### Effective hole mass, density and effective electron mass across crystals of four elements

Using VASP 6.6.1 with PBEsol, the effective hole mass, density and effective electron mass were calculated for 12 crystals of four elements, and the results are collected below.

```
crystal      structure  hole mass (mₑ)  density (g/cm³)  electron mass (mₑ)
WSnH2O6            R-3            1.10              7.5                0.90
TaNbP2O10         P4mm            1.89              4.9                1.50
Mg3Zn2CdS6          C2            0.58              3.2                0.21
NaLiCu2Se2        Immm            0.90              3.5                0.37
GaInTeS         Pmn2_1            0.36              5.7                0.24
AlGa2In2P5        Imm2            0.21              4.1                0.13
Th2PIO2           P4mm            0.33              8.6                0.30
La2Si3N4O3     P-42_1m            1.37              5.0                0.93
Zn3HgSe2S2        P3m1            0.23              5.8                0.08
Sr3HfTi2O9      P4/mmm            1.40              6.0                0.61
Al2Ga2Sb3As         Cm            0.10              4.8                0.05
Si2SnPbO8         Cmmm            1.42              6.8                0.21
```

The table shows a tendency for effective hole mass and effective electron mass to increase together: where the effective hole mass is larger, the effective electron mass is mostly larger. The tendency does not hold for Si2SnPbO8 and NaLiCu2Se2. Although Si2SnPbO8 has a larger effective hole mass (1.42 mₑ, against 0.90 mₑ for NaLiCu2Se2), its effective electron mass of 0.21 mₑ is smaller than the 0.37 mₑ of NaLiCu2Se2.

Mg3Zn2CdS6 and Th2PIO2 also do not follow the trend. The effective hole mass is larger for Mg3Zn2CdS6 (0.58 mₑ) than for Th2PIO2 (0.33 mₑ), while the effective electron mass of Mg3Zn2CdS6 (0.21 mₑ) is smaller than that of Th2PIO2 (0.30 mₑ). The effective hole mass ranges from 0.10 mₑ for Al2Ga2Sb3As to 1.89 mₑ for TaNbP2O10. The 6 crystals that contain oxygen have a mean effective hole mass of 1.25 mₑ, compared with 0.40 mₑ for the rest.